A table of effective electron mass, effective hole mass and mean nearest-neighbour distance for crystals that contain zirconium

For each of 6 crystals that contain zirconium, the table shows the effective electron mass, effective hole mass and mean nearest-neighbour distance. These are calculated values (PBEsol, the unnamed code).

| crystal | structure | electron mass (mₑ) | hole mass (mₑ) | mean nearest-neighbour distance (Å) |
|---|---|---|---|---|
| Ca3ZrHf2O9 | P4/mmm | 0.506 | 1.28 | 2.2070 |
| ZrSn2Pb3O9 | P4mm | 0.370 | 0.97 | 2.1384 |
| Zr4SeO7 | Pmm2 | 0.690 | 0.87 | 2.0864 |
| ZrSiC2 | R3m | 0.491 | 0.76 | 1.9697 |
| ZrS2 | Pca2_1 | 0.813 | 0.36 | 2.5141 |
| ZrSiC2 | P6_3mc | 0.210 | 0.20 | 1.9500 |

The mean nearest-neighbour distance is largest for ZrS2 (2.5141 Å) and smallest for ZrSiC2 (P6_3mc) (1.9500 Å). As a rule, a larger mean nearest-neighbour distance comes with a larger effective electron mass here, with some exceptions. Ca3ZrHf2O9 and Zr4SeO7 are an exception. Ca3ZrHf2O9 has a larger mean nearest-neighbour distance than Zr4SeO7 (2.2070 Å and 2.0864 Å), but a smaller effective electron mass (0.506 mₑ and 0.690 mₑ). The mean nearest-neighbour distance of ZrSiC2 (R3m) (1.9697 Å) is close to that of ZrSiC2 (P6_3mc) (1.9500 Å). Their effective electron mass, however, differs clearly, at 0.491 mₑ against 0.210 mₑ.